Numerical results for crystals that contain gallium: density and mean nearest-neighbour distance

This table contains 8 crystals that contain gallium. For each, the density and mean nearest-neighbour distance were calculated with PET-MAD-S 1.6 in UPET.

```
crystal                density (g/cm³)  mean nearest-neighbour distance (Å)
KZn2Ga (F-43m)                     4.6                                 3.04
La3Ga2InPt3 (Amm2)                10.3                                 2.84
Al7Ga (R-3m)                       3.3                                 2.82
GaIn3P4 (I422)                     5.6                                 2.71
GaSb3As4 (P3m1)                    5.2                                 2.64
AlGaAu (half-Heusler)              8.8                                 2.62
Sc2GaN3 (C2/m)                     5.2                                 2.17
Y2GaBN4 (Pm)                       5.4                                 1.80
```

In this set, the density does not follow the mean nearest-neighbour distance in any clear way. In the table, the density of La3Ga2InPt3 (10.3 g/cm³) is the highest, and that of Al7Ga (3.3 g/cm³) the lowest.